### Properties of crystals of space group P4/mmm: mean nearest-neighbour distance and density

For 9 crystals of space group P4/mmm, the mean nearest-neighbour distance and density were computed with PET-MAD-S 1.6 using UPET 0.3.1, and the results are given in the table. The mean atomic mass is not a calculated result but follows directly from the chemical formula.

| crystal | mean nearest-neighbour distance (Å) | mean atomic mass (u) | density (g/cm³) |
|---|---|---|---|
| SrTi2PbO6 | 2.1190 | 48.65 | 6.7 |
| Ba2Sn3PbO9 | 2.2204 | 65.47 | 7.8 |
| Al2Pt | 2.5725 | 83.01 | 7.9 |
| TiAlRu2 | 2.6247 | 69.25 | 8.3 |
| TiInRu2 | 2.6880 | 91.21 | 9.8 |
| PtW | 2.7092 | 189.46 | 20.6 |
| TiW3 | 2.7442 | 149.85 | 15.5 |
| CsGeI2F | 2.8607 | 95.67 | 4.8 |
| CdPbTe2 | 3.1620 | 143.70 | 7.5 |

- Of the crystals listed, CdPbTe2 has the largest mean nearest-neighbour distance, at 3.1620 Å, and SrTi2PbO6 has the smallest, at 2.1190 Å.
- As a rule, though with some exceptions, the mean nearest-neighbour distance is larger for crystals whose mean atomic mass is higher.
- Compared with CsGeI2F, PtW has a higher mean atomic mass (189.46 u versus 95.67 u) but a smaller mean nearest-neighbour distance (2.7092 Å versus 2.8607 Å), contrary to the general pattern.